The table below lists mean nearest-neighbour distance, density of states near the Fermi level and surface energy for 12 films that contain titanium, all calculated with PBE in GPAW.

| crystal | crystal structure | film | mean nearest-neighbour distance (Å) | DOS within 0.2 eV of the Fermi level (states/eV per atom) | surface energy (J/m²) |
|---|---|---|---|---|---|
| ZrTiC2(110) | P4/mmm | 9.1 Å | 2.192 | 0.2 | 1.5 |
| Ti2ZnSi(110) | Pmmm | 9.0 Å | 2.651 | 1.1 | 1.6 |
| Ti2SiC(100) | Pmn2_1 | 8.9 Å | 2.116 | 0.4 | 1.9 |
| TiVSi4(110) | F222 | 8.1 Å | 2.475 | 0.7 | 2.3 |
| Ti4PdSi(11-20) | P-6m2 | 4.5 Å | 2.610 | 1.9 | 1.8 |
| TiPt(100) | Pmma | 11.6 Å | 2.699 | 1.2 | 1.8 |
| TiNbSi2(100) | Immm | 7.2 Å | 2.575 | 0.7 | 1.9 |
| TiNbO4(100) | I-4m2 | 5.9 Å | 1.910 | 0.3 | 0.6 |
| ZrTiGe2(11-20) | P-6m2 | 7.9 Å | 2.584 | 0.7 | 1.8 |
| TiWN2(10-10) | P-3m1 | 7.4 Å | 2.086 | 0.5 | 2.1 |
| TiTaSi2(010) | Immm | 4.5 Å | 2.591 | 0.6 | 1.3 |
| Ti3Ta2NbC6(100) | C2/m | 14.0 Å | 2.153 | 0.4 | 3.5 |

On the whole, the density of states near the Fermi level follows the mean nearest-neighbour distance: a crystal with a larger mean nearest-neighbour distance usually has a higher density of states near the Fermi level. The tendency does not hold for ZrTiC2(110) and TiWN2(10-10). The mean nearest-neighbour distance is 2.192 Å for ZrTiC2(110) and 2.086 Å for TiWN2(10-10), while the density of states near the Fermi level is 0.2 states/eV per atom and 0.5 states/eV per atom respectively, so the density of states near the Fermi level of ZrTiC2(110) is lower. For Ti4PdSi(11-20) the mean nearest-neighbour distance is 2.610 Å, for ZrTiGe2(11-20) it is 2.584 Å, which is nearly the same. The density of states near the Fermi level, however, is 1.9 states/eV per atom for Ti4PdSi(11-20) and 0.7 states/eV per atom for ZrTiGe2(11-20). Of all entries, Ti4PdSi(11-20) has the highest density of states near the Fermi level, at 1.9 states/eV per atom, and ZrTiC2(110) the lowest, at 0.2 states/eV per atom.